### Change in volume per atom, maximum gap near the Fermi level and distance to the site's neighbours of point defects in crystals that contain oxygen

The table lists the change in volume per atom, maximum gap near the Fermi level and distance to the site's neighbours of 12 point defects in crystals that contain oxygen, calculated with AM05 in SIESTA.

| crystal | crystal structure | defect | change in volume (%) | max. gap near the Fermi level (eV) | mean distance to neighbours (Å) |
|---|---|---|---|---|---|
| MgZn2CdO4 | Pmm2 | Ga-doped, −3% biaxial strain in the (100) plane, cell of 32 atoms | -0.63 | 0.93 | 1.886 |
| ZnWO4 | P2/c | Hf-doped, cell of 24 atoms | 1.25 | 3.01 | 2.083 |
| HfO2 | P4_2/nmc | Ta-doped, −2% biaxial strain in the (001) plane, cell of 24 atoms | -0.53 | 3.96 | 2.001 |
| SiGeO4 | Cmmm | 12.5% Ga, −2.25% biaxial strain in the (001) plane | 0.19 | 3.09 | 1.918 |
| SrTiO3 | Amm2 | 25% Nb | 2.43 | 2.01 | 1.974 |
| Ba3Nb2O8 | R-3m | Hf-doped, cell of 26 atoms | 1.00 | 4.36 | 1.933 |
| LiAg3O2 | Ibam | Zn-doped, cell of 24 atoms | 2.13 | 0.36 | 2.009 |
| Sr2TaAlO6 | Fm-3m | 16.7% S | 28.95 | 3.54 | 2.541 |
| PtGeO3 | Cc | 25% Ga | -1.15 | 0.44 | 2.037 |
| ZnO | zinc blende | Pd-doped, cell of 32 atoms | 1.43 | 0.40 | 2.146 |
| SiGe3O8 | P2/m | 6.25% F | 4.01 | 1.00 | 2.043 |
| SiO2 | I-4m2 | 20% Bi | 7.54 | 3.84 | 2.154 |

Sr2TaAlO6 with 16.7% S has the largest change in volume per atom, 28.95 %, while PtGeO3 with 25% Ga has the smallest, -1.15 %. A larger distance to the site's neighbours is, as a rule, accompanied by a larger change in volume per atom. PtGeO3 with 25% Ga departs from this pattern relative to Hf-doped Ba3Nb2O8. Its distance to the site's neighbours is larger, 2.037 Å against 1.933 Å, while its change in volume per atom is smaller, -1.15 % against 1.00 %. Another case runs against the trend: Hf-doped ZnWO4 has a larger distance to the site's neighbours than SrTiO3 with 25% Nb (2.083 Å and 1.974 Å), but the change in volume per atom of Hf-doped ZnWO4 is smaller, with 1.25 % against 2.43 %.